Crystals that contain titanium and their Debye temperature, longitudinal speed of sound, Poisson's ratio and mean nearest-neighbour distance

We calculated the Debye temperature, longitudinal speed of sound, Poisson's ratio and mean nearest-neighbour distance of 9 crystals that contain titanium with PET-OMAD-S, using UPET, and collected the results in the table.

\begin{tabular}{lrrrrr}
\hline
crystal & structure & elastic Debye temperature (K) & longitudinal speed of sound (km/s) & Poisson's ratio & mean nearest-neighbour distance (Å) \\
\hline
Ti2TaVMo2 & Pmma & 319.04 & 5.2 & 0.363 & 2.68 \\
TiTaSi2Ge2 & C2 & 489.30 & 6.0 & 0.211 & 2.57 \\
TiB & rock salt & 579.62 & 7.7 & 0.329 & 2.24 \\
TiNbCN & P3m1 & 681.11 & 8.1 & 0.281 & 2.19 \\
Ti5V2C2N5 & R3m & 860.18 & 9.4 & 0.247 & 2.08 \\
ZrTi6N7 & C2/m & 790.76 & 8.9 & 0.255 & 2.09 \\
Ti2TaVMo2 & Imm2 & 317.84 & 5.2 & 0.363 & 2.69 \\
ScTiN2 & P4/mmm & 904.97 & 9.7 & 0.197 & 2.16 \\
Ti4Al3Mo & Cm & 457.22 & 6.4 & 0.295 & 2.70 \\
\hline
\end{tabular}

The mean nearest-neighbour distance ranges from 2.08 Å for Ti5V2C2N5 up to 2.70 Å for Ti4Al3Mo. There is a clear tendency in the table. Crystals whose mean nearest-neighbour distance is larger usually have a Debye temperature that is lower. One pair that goes against it is ScTiN2 (mean nearest-neighbour distance 2.16 Å, Debye temperature 904.97 K) and Ti5V2C2N5 (mean nearest-neighbour distance 2.08 Å, Debye temperature 860.18 K). ScTiN2 has the larger mean nearest-neighbour distance, yet its Debye temperature is higher.